## Calculated band gaps for crystals with the rock-salt structure

Here are 12 crystals with the rock-salt structure with their band gaps, calculated with GLLB-SC using GPAW 26.7.0. These calculations start from structures that had already been relaxed with r2SCAN. Only the mean atomic mass is not a result of the calculations, since it follows from the formula.

```
crystal  band gap (eV)  mean atomic mass (u)
CsBr             8.577                   106
CsI              7.542                   130
MgO              8.398                    20
MgSe             3.942                    52
BaSe             4.079                   108
MgS              5.387                    28
CaO              7.317                    28
BaTe             3.305                   132
AgBr             1.842                    94
AgCl             2.393                    72
GaN              1.831                    42
SrO              6.962                    52
```

CsBr has the largest band gap in the table, at 8.577 eV, and GaN the smallest, at 1.831 eV. As far as this table goes, knowing the band gap tells you little about the mean atomic mass. On average, the band gap is 7.559 eV for the 3 crystals that contain oxygen and 4.322 eV for the others. With one element moving down its group, as in MgO 8.398 eV, MgS 5.387 eV, MgSe 3.942 eV, the band gap falls throughout. For AgBr and GaN, a similar band gap (1.842 eV, 1.831 eV) goes with a clearly different mean atomic mass (94 u, 42 u).